**Calculated density, mean nearest-neighbour distance and band gap of crystals of space group Cm that contain lead**

For 10 crystals of space group Cm that contain lead we collect here the density, mean nearest-neighbour distance and band gap, obtained from calculations with PBEsol in VASP.

```
crystal        density (g/cm³)  mean nearest-neighbour distance (Å)  band gap (eV)
Mg5PbTe2Se4               4.21                                 2.63          1.777
Si3Ge5SnPb                5.29                                 2.45          0.000
Cd5PbTeSeS4               5.52                                 2.57          1.201
SiSn4Pb3                  6.66                                 2.77          0.000
Si4Ge2Pb3C5               6.67                                 2.07          0.000
SnPbBiSbCl2O4             7.16                                 2.40          1.443
GeSn3Pb4                  7.19                                 2.79          0.000
CdSnPbTe2Se               7.37                                 2.94          0.000
Sn2Pb8Te5Se5              8.00                                 3.07          0.204
Pb6Te3SeS2                8.20                                 3.04          0.460
```

On the whole, the mean nearest-neighbour distance is larger in crystals whose density is higher, although not in every case. The tendency breaks down for Si4Ge2Pb3C5 and Mg5PbTe2Se4: Si4Ge2Pb3C5 has the higher density of the two (6.67 g/cm³ against 4.21 g/cm³), yet its mean nearest-neighbour distance (2.07 Å) is smaller than that of Mg5PbTe2Se4 (2.63 Å).

The density spans a range from 4.21 g/cm³ for Mg5PbTe2Se4 to 8.20 g/cm³ for Pb6Te3SeS2. With a density of 6.66 g/cm³ for SiSn4Pb3 and 6.67 g/cm³ for Si4Ge2Pb3C5, the two crystals are close in this respect, but their mean nearest-neighbour distance values of 2.77 Å and 2.07 Å are clearly apart. Calculations of this kind do not tell us whether all of these crystals can be made, and some of them exist only on paper.